# Calculated formation energy and density for crystals that contain silicon

For 9 crystals that contain silicon, we calculated the formation energy and density with LDA, using CP2K, and collect the results here.

```
crystal	structure	formation energy (eV/atom)	density (g/cm³)
Si3N4	I-43d	-1.4152	3.5
Zn2SiGeN4	P2_1	-0.8603	5.7
Mg2Zn2SiGeS8	C2/m	-0.7904	3.4
CoNi3Si2	P2_1/m	-0.5688	7.9
CoNi4Si10	I4/m	-0.4376	5.1
CoNiSi2Ge2	R3m	-0.2940	6.6
CoNiSi2Sb2	R3m	-0.0012	7.1
ZnHgSi2B4C2	Pm	0.4562	5.1
SiC3	Cc	0.6432	3.7
```

No clear link between density and formation energy appears in these data. Mean density: 6.7 g/cm³ for the 4 crystals that contain nickel, 4.3 g/cm³ for the others.